On the lattice parameter a and estimated Vickers hardness of crystals of space group P3m1

The 11 crystals of space group P3m1 in the following table are characterised by their lattice parameter a and estimated Vickers hardness, each value being the result of a calculation with PBE in GPAW.

```
crystal,a (Å),estimated Vickers hardness (GPa)
Al2InSb3,4.4860,3.89
AlIn2As2P,4.2077,4.81
Al2InAs3,4.1565,5.17
Al2SbP,4.1287,5.26
Al3SbAsP,4.1119,5.57
Si3Sn,4.0539,6.60
Al2InP3,3.9963,6.14
SiGe2,3.9874,7.91
SiGe,3.9619,8.28
Al3P2N,3.6390,7.19
SiC2,2.9463,29.54
```

The estimated Vickers hardness and the lattice parameter a tend to run in opposite directions: where the estimated Vickers hardness is higher, the lattice parameter a is mostly smaller. The tendency does not hold everywhere. Compared with Al2InP3, Si3Sn has the higher estimated Vickers hardness (6.60 GPa against 6.14 GPa) but a lattice parameter a that is larger, 4.0539 Å against 3.9963 Å. The highest estimated Vickers hardness in the table belongs to SiC2 and the lowest to Al2InSb3, the two values being 29.54 GPa and 3.89 GPa.